The table lists the minimum optical phonon frequency and volume per atom of 13 crystals of space group Pa-3. All values were calculated with PBEsol in the unnamed code.

```
crystal	min. optical phonon at Γ (cm⁻¹)	volume per atom (Å³)
TiS2	-123	17.364
HgO2	36	13.771
InP	53	23.035
PdSe2	62	19.390
InN	74	14.347
CdO2	79	12.400
IrS2	84	15.206
PdS2	89	16.681
ZnO2	127	9.618
GeO2	177	8.712
RuS2	179	14.483
MgO2	216	9.453
SiO2	321	7.353
```

Crystals with a higher minimum optical phonon frequency tend to have a smaller volume per atom. PdS2 and HgO2 go against this. Although PdS2 has the higher minimum optical phonon frequency of the two (89 cm⁻¹ and 36 cm⁻¹), its volume per atom of 16.681 Å³ is larger than the 13.771 Å³ of HgO2.

Of the crystals listed, 6 contain oxygen. Their mean minimum optical phonon frequency is 159 cm⁻¹, while the remaining crystals average 60 cm⁻¹. The minimum optical phonon frequency is highest for SiO2, at 321 cm⁻¹, and lowest for TiS2, at -123 cm⁻¹. Some frequencies in the table may be negative. These are imaginary frequencies, and they show that the structure would not stay in this form.